# The ionisation energy, minimum direct gap, electron affinity and surface energy of films with (100) faces

The following table summarises the ionisation energy, minimum direct gap, electron affinity and surface energy obtained so far for 14 films with (100) faces. Every value comes from a calculation with r2SCAN, run in the unnamed plane-wave code.

```
crystal           crystal structure    film  ionisation energy (eV)  minimum direct gap (eV)  electron affinity (eV)  surface energy (J/m²)
ZnO(100)                   P4_2/mnm   8.3 Å                   5.678                     1.54                   4.139                    0.8
Sr3SiO(100)                    Pnma  10.6 Å                   1.895                     0.29                   1.608                    0.6
CsRbO2(100)                    Imm2   6.3 Å                   2.000                     1.13                   0.874                    0.4
Al4GaSb5(100)                  Imm2   4.3 Å                   5.316                     1.69                   3.659                    0.5
Sr2ZnAsP(100)                Cmc2_1   8.4 Å                   3.229                     0.91                   2.324                    0.9
CaPbH4(100)                  Pmn2_1   9.0 Å                   3.373                     1.49                   2.055                    0.3
Sr2TiO4(100)                 I4/mmm   7.7 Å                   4.112                     3.05                   1.397                    1.1
Al2Ga3Sb4As(100)               Imm2   8.6 Å                   4.915                     0.76                   4.150                    0.6
Ba2Sr2P2O(100)               I4/mmm   9.6 Å                   2.265                     0.94                   1.327                    0.7
Ta2O5(100)                     Cmmm   5.8 Å                   6.361                     3.26                   3.576                    0.8
Ag2SiSe3(100)                Cmc2_1   6.0 Å                   5.635                     2.06                   3.766                    0.2
Sn2Te5(100)                    C2/m  11.7 Å                   4.844                     1.00                   3.847                    0.1
Sc2O3(100)                     C2/m  11.3 Å                   6.795                     4.26                   2.532                    1.1
CsAg3S2(100)                   C2/m  21.9 Å                   4.137                     0.76                   3.385                    0.4
```

- Among these crystals, Sc2O3(100) has the largest minimum direct gap, at 4.26 eV, while Sr3SiO(100) has the smallest, at 0.29 eV.
- The table suggests that a higher ionisation energy goes, more often than not, with a larger minimum direct gap.
- The comparison between Al2Ga3Sb4As(100) and CsRbO2(100) runs the other way. Although the ionisation energy of Al2Ga3Sb4As(100) is higher, at 4.915 eV against 2.000 eV, its minimum direct gap is smaller, at 0.76 eV against 1.13 eV.